The table below contains 14 crystals of space group Fmm2. For each of them it gives the density, shear modulus and bulk modulus, which were calculated with PET-OMat-S using UPET 0.3.1.

```
crystal        density (g/cm³)  shear modulus (GPa)  bulk modulus (GPa)
Si3C                      2.56                   55                 119
Al6Ag2As3PTe4             4.42                   21                  54
Al2GaIn5Sb2P6             4.44                   30                  58
Zn2Cd2SeS3                4.61                   24                  57
Zn4Cd4TeSeS6              4.69                   22                  55
AlCo2Ni2Si7               4.81                   53                 142
Co2Ni2Si7Sn               5.49                   49                 149
Fe2SiGe3                  7.07                   77                 128
Fe3CoNi                   8.31                   60                 170
CoNi2Cu3Rh2               9.78                   62                 166
HfW5Si9                  10.38                  117                 201
Co2SnPb3                 11.43                   29                  63
Cu3W4                    15.10                   61                 211
Ni3W4                    15.51                   78                 242
```

The density ranges from 2.56 g/cm³ for Si3C to 15.51 g/cm³ for Ni3W4. There is a tendency, with some exceptions, for the density to be higher in crystals where the bulk modulus is higher. Si3C and Zn4Cd4TeSeS6 go against this tendency. The bulk modulus of Si3C (119 GPa) is higher than that of Zn4Cd4TeSeS6 (55 GPa), yet its density (2.56 g/cm³) is lower than the density of Zn4Cd4TeSeS6 (4.69 g/cm³).